Table of maximum zone-centre phonon frequency without LO shift, bulk modulus and elastic constant C11 for crystals that contain cobalt

This table holds maximum zone-centre phonon frequency without LO shift, bulk modulus and elastic constant C11 for 13 crystals that contain cobalt. The values come from MACE-MPA-0 calculations in MACE.

```
crystal       structure  max. phonon at Γ, no LO shift (cm⁻¹)  bulk modulus (GPa)  C11 (GPa)
Co3Rh2Ru           P3m1                                260.71              238.70      440.5
CoPt             P4/mmm                                189.56              237.29      439.6
TaCo4Mo           P-6m2                                316.91              218.58      347.1
Fe3Co4Ni2Si3      P-3m1                                287.91              213.56      349.8
Co7Ni2            P-31m                                236.43              208.53      381.6
TiCo2Ir          P4/mmm                                248.19              207.64      343.4
TaCo6Ge6         P6/mmm                                339.37              196.26      307.9
MnCo2Ni2Pt3        P4mm                                223.12              188.31      335.2
TiCo4Mo            R-3m                                350.06              178.32      302.3
CoPd2IrGe2       P4/nmm                                272.17              154.91      184.7
AlCoCu2            P4mm                                289.66              152.41      166.7
Al5Co              R-3c                                345.70              106.45      146.2
CoAg3             P-6m2                                181.64               99.80      160.1
```

The highest elastic constant C11 belongs to Co3Rh2Ru, the lowest to Al5Co. Where the elastic constant C11 is higher, the bulk modulus is mostly higher as well. Compare Co7Ni2 and TaCo4Mo: the elastic constant C11 is 381.6 GPa against 347.1 GPa, the bulk modulus 208.53 GPa against 218.58 GPa, so Co7Ni2 combines a higher elastic constant C11 with a bulk modulus that is lower.